# Crystals of space group P4mm that contain carbon compared by maximum zone-centre phonon frequency without LO shift, lattice parameter a and Poisson's ratio

For 16 crystals of space group P4mm that contain carbon, the maximum zone-centre phonon frequency without LO shift, lattice parameter a and Poisson's ratio given here were computed with PET-OMat-S, using UPET.

```
crystal	max. phonon at Γ, no LO shift (cm⁻¹)	a (Å)	Poisson's ratio
KIn2AsC	323.73	4.38	0.373
KIn2SbC	349.67	4.67	0.320
CsY2AsC	353.11	4.79	0.272
CsLu2AsC	361.73	4.64	0.286
Na2Zn2SeC	453.04	3.90	0.360
Nb2Cr2CN	602.08	3.10	0.272
Cd2Fe3Co3C2	605.79	3.85	0.302
Hf2TaNbCN3	609.84	3.20	0.275
Cd2Fe3Ni3C2	609.88	3.86	0.323
Mn3Cd2Ni3C2	615.76	3.91	0.294
Nb3Mo3CN5	630.90	3.05	0.360
Nb2W2CN	633.68	3.18	0.287
TaNbW2CN3	636.16	3.05	0.359
TaNbV2CN3	653.26	3.03	0.318
Mg2Fe3Co3C2	680.05	3.79	0.241
Mg2Co3Ni3C2	698.36	3.79	0.301
```

As a rule, though with exceptions, a crystal whose maximum zone-centre phonon frequency without LO shift is higher has a smaller lattice parameter a. Not every pair follows it, however. For Mg2Co3Ni3C2 the maximum zone-centre phonon frequency without LO shift is 698.36 cm⁻¹ and for Nb3Mo3CN5 it is 630.90 cm⁻¹, so Mg2Co3Ni3C2 has the higher maximum zone-centre phonon frequency without LO shift, but its lattice parameter a of 3.79 Å is larger than the 3.05 Å found for Nb3Mo3CN5. Not all of the crystals listed here are necessarily accessible in practice, since calculations of this kind do not settle that question, and some exist only on paper.